**Results for point defects in crystals that contain hafnium: distance to the site's neighbours and change in volume per atom**

We calculated the distance to the site's neighbours and change in volume per atom of 18 point defects in crystals that contain hafnium with MACE-MPA-0 in MACE 0.3.16 and give the results in the table.

| crystal | crystal structure | defect | mean distance to neighbours (Å) | change in volume (%) |
|---|---|---|---|---|
| HfSi3O8 | C2 | N-doped, cell of 24 atoms | 1.6904 | −5.2 |
| SrHfP2 | R-3m | Y-doped, cell of 28 atoms | 2.9026 | −1.7 |
| HfTi2CN2 | P3m1 | 25% V | 2.1349 | −1.5 |
| Hf8C5 | R-3m | O-doped, cell of 26 atoms | 2.3368 | −0.9 |
| HfN | rock salt | Sc-doped, cell of 32 atoms | 2.2599 | −0.2 |
| HfTiSi2 | Pmc2_1 | Mn-doped, cell of 32 atoms | 2.6784 | −0.1 |
| Hf4C3N | P4/mmm | O-doped, +1.6% biaxial strain in the (001) plane, cell of 32 atoms | 2.3862 | 0.0 |
| HfTi2N3 | P2/m | 8.33% C | 2.1905 | 0.4 |
| HfTiN2 | P4/mmm | 12.5% C | 2.1638 | 0.5 |
| Zr4HfC2N3 | R3m | B-doped, cell of 30 atoms | 2.3531 | 0.9 |
| Zr2Hf2CN3 | R-3m | B-doped, cell of 32 atoms | 2.3277 | 1.2 |
| Zr2HfCrN4 | R3m | Mo-doped, cell of 32 atoms | 2.2069 | 1.2 |
| HfSnPb2O6 | Amm2 | 16.7% N | 2.0747 | 1.4 |
| HfSiSe | P4/nmm | Br-doped, −1% biaxial strain in the (001) plane, cell of 48 atoms | 2.7698 | 1.6 |
| HfVO4 | Pmn2_1 | W-doped, cell of 24 atoms | 1.9607 | 3.7 |
| ZrHfO4 | I4_1/a | Y-doped, cell of 24 atoms | 2.2951 | 4.9 |
| ZrHf3O8 | I-42m | Bi-doped, cell of 24 atoms | 2.3055 | 5.9 |
| ZrHf2Ti3N6 | P2/m | 16.7% S | 2.4653 | 7.2 |

- The largest change in volume per atom in the set belongs to ZrHf2Ti3N6 with 16.7% S at 7.2 %, the smallest to N-doped HfSi3O8 at −5.2 %.
- The distances to the site's neighbours do not follow the changes in volume per atom in any clear way in these data.
- Taking only the 6 crystals that contain zirconium, the mean change in volume per atom comes to 3.6 %, against −0.2 % for the remaining ones.